For 8 crystals that contain titanium, maximum atomic spin moment and formation energy were computed using PBE in GPAW, and the results are collected below. Unlike the other columns, the mean atomic mass needs no calculation, only the formula.

```
crystal               max. spin moment of an atom (μB)  mean atomic mass (u)  formation energy (eV/atom)
HfTi2VO8 (Pm)                                     0.89                    38                      -2.891
ZrTi2VO8 (Cmm2)                                   0.92                    30                      -2.876
Ti2ZnNiO6 (R3)                                    1.56                    32                      -2.206
ZrTiCoSi2 (I-4m2)                                 0.75                    51                      -0.609
TiV2WSe8 (C2/m)                                   1.42                    80                      -0.582
TiAl2GaSb2As2 (Pmm2)                              0.74                    71                      -0.177
TiAl2Co (P3m1)                                    0.56                    40                      -0.153
TiAl2GaSb4 (P-4m2)                                0.74                    82                      -0.044
```

The maximum atomic spin moment ranges from 0.56 μB for TiAl2Co to 1.56 μB for Ti2ZnNiO6. The maximum atomic spin moment mostly runs against the formation energy here, with some exceptions. Ti2ZnNiO6 and HfTi2VO8 go against this: Ti2ZnNiO6 has the higher formation energy (-2.206 eV/atom against -2.891 eV/atom), yet its maximum atomic spin moment is larger, 1.56 μB against 0.89 μB. Mean maximum atomic spin moment: 0.68 μB for the 3 crystals that contain aluminium, 1.11 μB for all others.